Calculated with AM05 in Quantum ESPRESSO 7.5, the band gaps of 11 crystals that contain lanthanum are collected in the table below. All calculations use structures previously relaxed with PBE. Of the quantities shown, the mean atomic mass is the one set by the formula alone.

| crystal | structure | mean atomic mass (u) | band gap (eV) |
|---|---|---|---|
| LaYAl2O6 | I-42m | 38 | 3.605 |
| LaYSc2O6 | R32 | 41 | 3.939 |
| LaSc2SbO6 | R32 | 45 | 1.155 |
| LaN | rock salt | 76 | 0.000 |
| La2Pd3IrSi4 | P4mm | 90 | 0.000 |
| LaY3N4 | Pm-3m | 58 | 0.000 |
| LaMnCo | Imma | 84 | 0.000 |
| LaAl2BiO6 | I-42m | 50 | 2.482 |
| LaYO3 | P3m1 | 55 | 4.006 |
| La3NbO7 | Cmcm | 57 | 2.899 |
| LaNi2P2 | I4/mmm | 64 | 0.000 |

The mean atomic mass barely differs between LaY3N4 (58 u) and La3NbO7 (57 u), while the band gap does: 0.000 eV against 2.899 eV. Where the mean atomic mass is higher, the band gap is usually smaller. The tendency fails for LaYO3 and LaYAl2O6. Although LaYO3 has the higher mean atomic mass, 55 u against 38 u, its band gap of 4.006 eV is larger than the 3.605 eV of LaYAl2O6. Of the crystals listed, 6 contain oxygen. Their mean band gap is 3.014 eV, while that of the others is 0.000 eV.